Poisson's ratio and formation energy of crystals of two elements

Values of Poisson's ratio and formation energy were computed with PBE in the unnamed plane-wave code for 8 crystals of two elements. They are listed below.

```
crystal,Poisson's ratio,formation energy (eV/atom)
SiGe3 (Cm),0.195,0.014
Si5Ge (C2/m),0.211,0.008
Zn3Mo (Cu3Au type),0.267,-0.031
Mg7Zn (P-6m2),0.301,-0.006
Ca3Mg2 (P4/mbm),0.327,-0.034
In2Pt (I4/mcm),0.340,-0.389
Ga2S3 (R-3c),0.355,-0.503
Y2O3 (P2_1/m),0.369,-3.487
```

For most crystals in the table, a higher formation energy corresponds to a lower Poisson's ratio. This does not hold for Mg7Zn and Zn3Mo: Mg7Zn has the higher formation energy of the two, -0.006 eV/atom compared with -0.031 eV/atom, while its Poisson's ratio of 0.301 is higher than the 0.267 of Zn3Mo. Y2O3 has the highest Poisson's ratio (0.369) and SiGe3 the lowest (0.195).